For 7 crystals of three elements, volume per atom, transverse speed of sound and estimated Vickers hardness were calculated with MACE-MPA-0 in MACE and are tabulated below.

| crystal | structure | volume per atom (Å³) | transverse speed of sound (km/s) | estimated Vickers hardness (GPa) |
|---|---|---|---|---|
| B2AsP | P-4m2 | 12.72 | 4.6 | 14 |
| Si3GeC2 | Imm2 | 13.29 | 4.3 | 10 |
| Si3Sn3N8 | Pm | 13.64 | 3.3 | 8 |
| Al3P2N | C222 | 16.64 | 4.1 | 7 |
| Al5As4P | R3m | 22.80 | 3.3 | 6 |
| In4SbP3 | I-42m | 28.65 | 2.2 | 4 |
| In3SbAs2 | P3m1 | 31.88 | 1.8 | 3 |

The transverse speed of sound ranges from 1.8 km/s for In3SbAs2 to 4.6 km/s for B2AsP. Where the volume per atom is larger, the transverse speed of sound is usually lower. An exception is Al3P2N: its volume per atom is larger than that of Si3Sn3N8 (16.64 Å³ against 13.64 Å³), yet its transverse speed of sound is higher (4.1 km/s against 3.3 km/s).